### Crystals that contain zirconium: effective hole mass and band gap

Values of effective hole mass and band gap for 6 crystals that contain zirconium follow. They were calculated with rSCAN in Quantum ESPRESSO. Structures were relaxed beforehand with r2SCAN. The formula alone gives the mean atomic mass. It is not a calculated result.

| crystal | structure | mean atomic mass (u) | hole mass (mₑ) | band gap (eV) |
|---|---|---|---|---|
| CaZrAl2O6 | R32 | 28 | 1.00 | 4.23 |
| Zr2HfSiO8 | Pm | 43 | 2.14 | 3.27 |
| BaSrZrTiO6 | F-43m | 46 | 1.23 | 2.95 |
| MgZrN2 | P3m1 | 36 | 0.57 | 2.63 |
| ZrCdN2 | P3m1 | 58 | 0.44 | 1.54 |
| Zr3HfS8 | Amm2 | 59 | 0.42 | 1.15 |

Where the effective hole mass is larger, the band gap is mostly larger as well. Compared with CaZrAl2O6, Zr2HfSiO8 has the larger effective hole mass (2.14 mₑ against 1.00 mₑ), yet its band gap of 3.27 eV is smaller than the 4.23 eV of CaZrAl2O6. Mean effective hole mass: 1.46 mₑ for the 3 crystals that contain oxygen, 0.48 mₑ for the rest.